### A table of bulk modulus, volume per atom, Young's modulus and maximum zone-centre phonon frequency without LO shift for crystals of three elements

We calculated the bulk modulus, volume per atom, Young's modulus and maximum zone-centre phonon frequency without LO shift for 9 crystals of three elements and collected the results in the table below. The method was PET-OMAD-S, and the program was UPET.

| crystal | bulk modulus (GPa) | volume per atom (Å³) | Young's modulus (GPa) | max. phonon at Γ, no LO shift (cm⁻¹) |
|---|---|---|---|---|
| Y3Mg2Al (P-3m1) | 47 | 25.02 | 64.0 | 235.01 |
| Al3SbAs2 (Cm) | 60 | 24.88 | 83.7 | 360.50 |
| CuGe2As3 (Cc) | 68 | 21.82 | 81.8 | 270.80 |
| InPd2Bi (Pmn2_1) | 105 | 19.42 | 78.7 | 178.07 |
| Ti4SeS7 (R3m) | 49 | 18.76 | 70.7 | 364.40 |
| AgPtRh3 (R3m) | 229 | 14.35 | 255.1 | 233.38 |
| FeAsS (P2_1/c) | 149 | 13.91 | 267.2 | 459.84 |
| Y2Si2O7 (C2/m) | 141 | 12.96 | 156.0 | 1052.55 |
| IrMoO5 (Amm2) | 199 | 12.94 | 214.9 | 893.11 |

- The Young's modulus and the bulk modulus tended to move together. Crystals whose Young's modulus was higher mostly had a bulk modulus that was higher.
- The trend did not hold for every pair. Al3SbAs2 had the higher Young's modulus (83.7 GPa against 78.7 GPa), yet its bulk modulus (60 GPa) was lower than that of InPd2Bi (105 GPa).
- Of all the crystals, FeAsS had the highest Young's modulus (267.2 GPa), while Y3Mg2Al had the lowest (64.0 GPa).